**Crystals of three elements: elastic constant C13, formation energy and elastic constant C11**

The table lists the elastic constant C13, formation energy and elastic constant C11 of 8 crystals of three elements, calculated with PBEsol in VASP 6.6.1. Of the quantities in the table, the mean atomic mass alone is fixed by the formula and is not a calculated result.

| crystal | C13 (GPa) | mean atomic mass (u) | formation energy (eV/atom) | C11 (GPa) |
|---|---|---|---|---|
| LiScS2 (R-3m) | 27.7 | 29 | -1.829 | 138 |
| SrCa2F6 (P-3m1) | 61.6 | 31 | -3.954 | 130 |
| YInO3 (R32) | 111.0 | 50 | -2.627 | 261 |
| GaInS3 (R32) | 54.1 | 56 | -0.553 | 138 |
| Ca4Sb2O (I4/mmm) | 28.3 | 60 | -1.682 | 111 |
| InAuO2 (P6_3/mmc) | 114.5 | 86 | -1.036 | 173 |
| Ge2SnTe3 (P3m1) | 26.5 | 108 | -0.150 | 96 |
| La2I3Br3 (P-6) | 26.5 | 112 | -1.985 | 40 |

- No crystal in the table exceeds the elastic constant C11 of YInO3 (261 GPa), and none falls below that of La2I3Br3 (40 GPa).
- A higher elastic constant C11 is, for most entries, accompanied by a higher elastic constant C13.
- The trend does not hold for LiScS2 and SrCa2F6. Although the elastic constant C11 of LiScS2, 138 GPa, is higher than that of SrCa2F6, 130 GPa, the elastic constant C13 of LiScS2 (27.7 GPa) is lower than that of SrCa2F6 (61.6 GPa).
- Among the entries, 3 crystals contain indium. Their mean elastic constant C11 is 191 GPa, against 103 GPa for the rest of the table.